The following table gives the calculated c-axis product of resistivity and mean free path and mean nearest-neighbour distance of 18 crystals of two elements. The calculations were carried out with PBEsol in the unnamed code.

| crystal | structure | c-axis product of resistivity and mean free path (×10⁻¹⁶ Ω m²) | mean nearest-neighbour distance (Å) |
|---|---|---|---|
| ScHf5 | P-62m | 19.8 | 3.088 |
| ScTe | NiAs type | 12.4 | 2.908 |
| AgAu3 | P-3m1 | 11.1 | 2.862 |
| Ta3W | P4/mmm | 5.8 | 2.808 |
| AuPt2 | I4/mmm | 7.1 | 2.769 |
| TaMo | P4/mmm | 10.9 | 2.756 |
| Al2Ge | I4/mcm | 7.0 | 2.712 |
| Ti2W3 | I4/mmm | 12.2 | 2.701 |
| RhIr | R-3m | 3.8 | 2.688 |
| BaSi4 | I4/mmm | 16.1 | 2.654 |
| AgW2 | CdI2 type | 8.0 | 2.621 |
| AlRu5 | P-6m2 | 22.7 | 2.614 |
| VSe | WC type | 7.7 | 2.483 |
| AlCu2 | P4/nmm | 8.2 | 2.458 |
| MoB | WC type | 3.8 | 2.258 |
| YB2 | P6/mmm | 14.3 | 2.156 |
| Ti2O | CdI2 type | 10.5 | 2.108 |
| TiO | P-62m | 49.5 | 1.998 |

When the 3 crystals that contain titanium are taken separately, their c-axis products of resistivity and mean free path average 24.1 ×10⁻¹⁶ Ω m². The other crystals average 10.6 ×10⁻¹⁶ Ω m². For these crystals, knowledge of the c-axis product of resistivity and mean free path gives no clear indication of the mean nearest-neighbour distance.